This table summarises the maximum shift of a host atom, defect formation energy and outward shift of the neighbours of 8 point defects in crystals that contain antimony. The values are not measured but were calculated with MACE-MPA-0 in MACE 0.3.16.

| crystal | crystal structure | defect | max. shift of a host atom (Å) | defect formation energy (eV) | mean outward shift of neighbours (Å) |
|---|---|---|---|---|---|
| Al2SbAs | R3m | Sb vacancy, cell of 27 atoms | 0.66 | 2.42 | -0.4 |
| Ga4SbAs3 | P-43m | Ga vacancy, cell of 31 atoms | 0.62 | 1.55 | -0.3 |
| Cd2Sn2Sb3P | C2 | Cd vacancy, cell of 31 atoms | 0.46 | 1.01 | -0.3 |
| In2SbP | R3m | Sb-on-P antisite, cell of 28 atoms | 0.27 | 0.03 | 0.2 |
| AlSb | P1 | Al-on-Sb antisite (site 1 of 5), cell of 30 atoms | 0.24 | 0.31 | -0.1 |
| Bi2Sb2Te5S | – | Sb-on-Te antisite (site 1 of 5), sheet, cell of 20 atoms | 0.19 | 0.69 | -0.1 |
| Al2Ga4InSb7 | Cm | Al-on-Sb antisite (site 5 of 7), cell of 28 atoms | 0.12 | 1.19 | -0.1 |
| Na2NbSbO6 | R3 | Sb-on-Nb antisite, cell of 40 atoms | 0.07 | 3.58 | 0.0 |

The Sb vacancy in Al2SbAs stands at the upper end of the range, with a maximum shift of a host atom of 0.66 Å, and the Sb-on-Nb antisite in Na2NbSbO6 at the lower end, with 0.07 Å. A larger maximum shift of a host atom is, for the most part, accompanied by a smaller outward shift of the neighbours. The Sb-on-P antisite in In2SbP departs from this tendency. Its maximum shift of a host atom is larger than that of the Al-on-Sb antisite in Al2Ga4InSb7 (0.27 Å against 0.12 Å), yet its outward shift of the neighbours is larger (0.2 Å against -0.1 Å).

The energies quoted refer to neutral defects and to exchange of atoms with the pure elements.